Computed basal-plane product of resistivity and mean free path, lattice parameter c and mean nearest-neighbour distance for crystals of space group I4_1md

For this sheet I ran r2SCAN calculations in the unnamed plane-wave code on 7 crystals of space group I4_1md. The table gives the resulting basal-plane product of resistivity and mean free path, lattice parameter c and mean nearest-neighbour distance.

```
crystal,basal-plane product of resistivity and mean free path (×10⁻¹⁶ Ω m²),c (Å),mean nearest-neighbour distance (Å)
VMoN,17.256,7.727,2.030
WMoN,8.512,7.877,2.097
TiMoSi,19.012,7.935,2.424
TiWN,13.658,7.937,2.092
WMoC,11.875,7.989,2.075
TiMoN,11.958,8.034,2.062
ZrMoC,17.765,8.931,2.092
```

Among these crystals, the basal-plane product of resistivity and mean free path of TiMoSi is largest, at 19.012 ×10⁻¹⁶ Ω m², while that of WMoN is smallest, at 8.512 ×10⁻¹⁶ Ω m². In this table I find no clear relation between the mean nearest-neighbour distance and the basal-plane product of resistivity and mean free path. I average the basal-plane product of resistivity and mean free path separately: 11.348 ×10⁻¹⁶ Ω m² for the 3 crystals that contain tungsten, and 16.498 ×10⁻¹⁶ Ω m² for the rest.